# Computed distance to the site's neighbours and change in volume per atom for a set of titanium-doped crystals that contain chromium

I calculated the distance to the site's neighbours and change in volume per atom of 7 titanium-doped crystals that contain chromium with PET-OMat-S, using UPET, and the values are collected below.

```
crystal    crystal structure                      defect  mean distance to neighbours (Å)  change in volume (%)
CrCuGe2O6                 R3  Ti-doped, cell of 40 atoms                             2.05                 0.478
Nb2Cr2CN                P4mm  Ti-doped, cell of 24 atoms                             2.08                 1.551
CrMoCN                  P3m1  Ti-doped, cell of 36 atoms                             2.16                −0.081
Cr                       bcc  Ti-doped, cell of 32 atoms                             2.52                 0.892
Cr2CdSe4              spinel  Ti-doped, cell of 28 atoms                             2.60                 0.964
Cr3Si                  Pm-3n  Ti-doped, cell of 32 atoms                             2.66                 1.313
CrIr3             Cu3Au type  Ti-doped, cell of 32 atoms                             2.73                 0.570
```

Of all entries, Ti-doped CrIr3 shows the largest distance to the site's neighbours, at 2.73 Å, while the smallest distance to the site's neighbours belongs to Ti-doped CrCuGe2O6, at 2.05 Å. Knowing the distance to the site's neighbours of a crystal here says little about its change in volume per atom.